Computed substitution energy and change in volume per atom of point defects in crystals that contain silicon

What follows is a table of 9 point defects in crystals that contain silicon with their substitution energy and change in volume per atom. None of the values is measured. All were calculated at the PBEsol level using SIESTA 5.4.2.

| crystal | crystal structure | defect | substitution energy (eV) | change in volume (%) |
|---|---|---|---|---|
| SiO2 | P6_322 | H-doped, cell of 36 atoms | 6.187 | 1.3 |
| Si3Bi2O9 | P6_3/m | H-doped, cell of 28 atoms | 6.003 | 1.1 |
| NiSi2 | fluorite | Sc-doped, cell of 24 atoms | 2.292 | 5.0 |
| KLaSiS4 | P2_1/m | Ba-doped, cell of 28 atoms | 1.647 | 1.1 |
| VCoSi | I-4m2 | Hf-doped, −1% biaxial strain in the (001) plane, cell of 24 atoms | 0.406 | 1.6 |
| BaSi2 | CdI2 type | Sr-doped, cell of 27 atoms | 0.143 | −0.7 |
| BaSrSi4 | P2/m | La-doped, cell of 24 atoms | −0.262 | −2.7 |
| LaFeSi | P4/nmm | Ni-doped, cell of 24 atoms | −0.506 | −0.1 |
| ZnSiN2 | R3m | Al-doped, −1.6% biaxial strain in the (0001) plane, cell of 28 atoms | −0.669 | 0.3 |

No crystal in the table exceeds Sc-doped NiSi2 in change in volume per atom, which reaches 5.0 % there, and none falls below La-doped BaSrSi4, at −2.7 %. There is a tendency here: where the substitution energy is higher, the change in volume per atom is mostly larger as well. H-doped Si3Bi2O9 does not fit this tendency: its substitution energy is higher than that of Hf-doped VCoSi (6.003 eV against 0.406 eV), yet its change in volume per atom is smaller (1.1 % against 1.6 %).

We treat the defects as neutral, with energies for atoms exchanged with the pure elements.